Computed maximum atomic spin moment and maximum gap near the Fermi level in point defects in crystals that contain oxygen

The following table gives the maximum atomic spin moment and maximum gap near the Fermi level of 8 point defects in crystals that contain oxygen. Every value in it was calculated with PBE in Quantum ESPRESSO. The geometries used here come from an earlier relaxation with PBEsol, which is a different method.

```
crystal    crystal structure                                      defect  max. spin moment of an atom (μB)  max. gap near the Fermi level (eV)
GaInO3                   R32                                     16.7% N                               0.6                                 0.5
Sr3VMnO8                 R3m  Sr vacancy (site 1 of 3), cell of 25 atoms                               0.8                                 0.5
ScInSi2O7                 C2                                     14.3% N                               0.5                                 2.0
Ta2O5                   C2/c                                       10% N                               0.5                                 2.1
La2SiO5               P2_1/c                  Sb-doped, cell of 32 atoms                               0.2                                 2.3
ScAuO2                  R-3m                  Pb-doped, cell of 28 atoms                               0.1                                 2.3
Si3GeO8                 C2/m                                     6.25% N                               0.6                                 2.6
ZrHfO4                 P-4m2                Hf vacancy, cell of 23 atoms                               0.6                                 3.0
```

A plot of maximum atomic spin moment against maximum gap near the Fermi level for these crystals would show no clear trend.